Films that contain germanium compared by ionisation energy, minimum direct gap and electron affinity

For 9 films that contain germanium, the ionisation energy, minimum direct gap and electron affinity were calculated with HSE06@PBE in GPAW 26.7.0, and the results are collected below. The crystal structures had been relaxed beforehand with a different method, PBEsol.

| crystal | crystal structure | film | ionisation energy (eV) | minimum direct gap (eV) | electron affinity (eV) |
|---|---|---|---|---|---|
| SiGeO4(100) | Cmmm | 6.1 Å | 9.60 | 5.2 | 4.41 |
| Ge2N2O(010) | Cc | 5.4 Å | 7.81 | 4.1 | 3.90 |
| Si2Ge(11-20) | P3m1 | 3.9 Å, H-capped | 5.44 | 2.8 | 2.60 |
| GeSnSeS(11-20) | R3m | 4.0 Å | 5.18 | 1.9 | 3.61 |
| SiGe4(100) | C2/m | 11.5 Å, H-capped | 4.91 | 1.7 | 3.33 |
| Ge4Te2SeS(010) | Cm | 10.0 Å | 4.91 | 1.1 | 3.92 |
| Ge3Te2S(010) | Cm | 6.1 Å | 4.88 | 1.0 | 4.07 |
| GeTe(11-20) | R3m | 4.2 Å | 4.54 | 1.0 | 3.74 |
| GeSe(11-20) | R3m | 21.5 Å | 4.76 | 0.7 | 4.10 |

Sorting the crystals by minimum direct gap leaves their electron affinity without any recognisable pattern. Among these crystals, Si2Ge(11-20) has the smallest electron affinity, 2.60 eV, and SiGeO4(100) the largest, 4.41 eV.